# Table of band gap and ionisation energy for films that contain germanium

For 6 films that contain germanium, the band gap and ionisation energy were calculated with LDA in SIESTA and are given in the table. The crystal structures were relaxed with PBE before these calculations.

```
crystal         crystal structure              film  band gap (eV)  ionisation energy (eV)
GeSn(010)                  P2_1/m   6.6 Å, H-capped           0.84                     4.7
CaGaGeH(11-20)               P3m1             4.2 Å           0.54                     4.2
GeSe2(110)                  I-42d            12.8 Å           1.38                     6.2
SiGe4(001)                   C2/m   5.5 Å, H-capped           2.07                     5.3
Si3Ge(010)                   Imm2  19.3 Å, H-capped           0.37                     4.5
Si7Ge(010)                   Cmm2  14.2 Å, H-capped           0.42                     4.6
```

Crystals with a larger band gap tend to have a higher ionisation energy as well. CaGaGeH(11-20) does not follow this tendency. Compared with Si3Ge(010), it has the larger band gap (0.54 eV against 0.37 eV), but the lower ionisation energy (4.2 eV against 4.5 eV). The largest band gap in the table is found for SiGe4(001) (2.07 eV), the smallest for Si3Ge(010) (0.37 eV).